Crystals that contain gallium: calculated formation energy, volume per atom and density

In a series of UPET 0.3.1 calculations with PET-OMAD-S+D3(BJ), the formation energy, volume per atom and density were determined for 14 crystals that contain gallium, and the table summarizes the outcome. The mean atomic mass listed for each crystal follows from its formula alone and does not come from the calculations.

| crystal | structure | formation energy (eV/atom) | volume per atom (Å³) | density (g/cm³) | mean atomic mass (u) |
|---|---|---|---|---|---|
| GaIn3As4 | P-43m | -0.149 | 26.0 | 5.704 | 89 |
| GaAlSb2 | R3m | -0.046 | 27.9 | 5.069 | 85 |
| Ga3InAs4 | P3m1 | -0.207 | 23.3 | 5.551 | 78 |
| Al2GaSb2As | Imm2 | -0.114 | 26.0 | 4.715 | 74 |
| GaCuSe2 | I-42d | -0.392 | 20.8 | 5.819 | 73 |
| GaInAsP | Cm | -0.198 | 23.3 | 5.166 | 73 |
| ZnGa2S4 | R-3m | -0.768 | 19.2 | 4.115 | 48 |
| ZnGa2S4 | spinel | -0.790 | 17.8 | 4.435 | 48 |
| Ga5InN6 | P3m1 | -0.539 | 11.8 | 6.405 | 46 |
| YAlGa2N4 | Pm | -1.047 | 12.3 | 5.239 | 39 |
| ScGaN2 | P3m1 | -1.198 | 12.5 | 4.736 | 36 |
| Sc3GaN4 | C2/m | -1.715 | 10.5 | 5.160 | 33 |
| GaBPN | R3m | -0.544 | 11.4 | 4.554 | 31 |
| Al5GaP4N2 | Cm | -0.588 | 16.2 | 3.051 | 30 |

Crystals with a higher mean atomic mass tend to have a larger volume per atom as well, although the trend is not strict. One pair that departs from this trend is Ga5InN6 and Al5GaP4N2. Although the mean atomic mass of Ga5InN6 is higher (46 u compared with 30 u), its volume per atom of 11.8 Å³ is smaller than the 16.2 Å³ found for Al5GaP4N2. The 6 crystals that contain nitrogen have a mean volume per atom of 12.4 Å³, while the remaining crystals average 23.0 Å³.